The table lists maximum zone-centre phonon frequency without LO shift, minimum optical phonon frequency and volume per atom for 10 crystals of space group C2/c, calculated with SevenNet-0 in SevenNet 0.13.0. Unlike the other columns, the mean atomic mass follows from the formula alone.

```
crystal	mean atomic mass (u)	max. phonon at Γ, no LO shift (cm⁻¹)	min. optical phonon at Γ (cm⁻¹)	volume per atom (Å³)
LaNbSe4	91	261.59	41.68	27.4
Li6Hf2Se7	63	300.86	38.66	21.5
LiAuS2	67	335.08	62.56	19.6
CsLuC2O6	43	1509.71	18.42	16.0
Li2PbO2	51	710.62	-204.55	15.1
YMn2O4	38	551.04	73.30	13.4
VNiPt	102	245.04	-70.43	13.0
GaAuO3	63	593.02	-34.87	12.7
SrZnSi2O6	31	1008.47	65.60	12.1
MgTiO3	24	820.66	118.86	11.9
```

A higher mean atomic mass mostly goes with a lower maximum zone-centre phonon frequency without LO shift. One case against the tendency is CsLuC2O6 versus MgTiO3: mean atomic mass 43 u against 24 u, but maximum zone-centre phonon frequency without LO shift 1509.71 cm⁻¹ against 820.66 cm⁻¹, so the maximum zone-centre phonon frequency without LO shift of CsLuC2O6 is higher. In a further exception, the mean atomic mass of Li2PbO2 is higher than that of YMn2O4, 51 u against 38 u, while its maximum zone-centre phonon frequency without LO shift is higher, 710.62 cm⁻¹ against 551.04 cm⁻¹. With 1509.71 cm⁻¹, CsLuC2O6 tops the table in maximum zone-centre phonon frequency without LO shift. At the bottom is VNiPt, with 245.04 cm⁻¹. Frequencies listed as negative are imaginary. Their presence means the structure is not stable in this form.